## Sheets that contain silver: layer spacing, energy above the bulk and mean nearest-neighbour distance

This table contains 6 sheets that contain silver with their layer spacing, energy above the bulk and mean nearest-neighbour distance, calculated with PET-OMat-S+D3(BJ) in UPET 0.3.1.

```
crystal    layer spacing (Å)  energy above the bulk (J/m²)  mean nearest-neighbour distance (Å)
GaAgBr4                6.091                           0.2                                2.590
InAgCl4                5.775                           0.2                                2.558
Ga2AgSbS5             15.858                           0.3                                2.393
AlAgCl4                5.667                           0.2                                2.385
CuAgI2                 6.173                           0.4                                2.707
AgBiP2Se6              6.646                           0.4                                2.338
```

No clear dependence of layer spacing on mean nearest-neighbour distance is apparent in these data.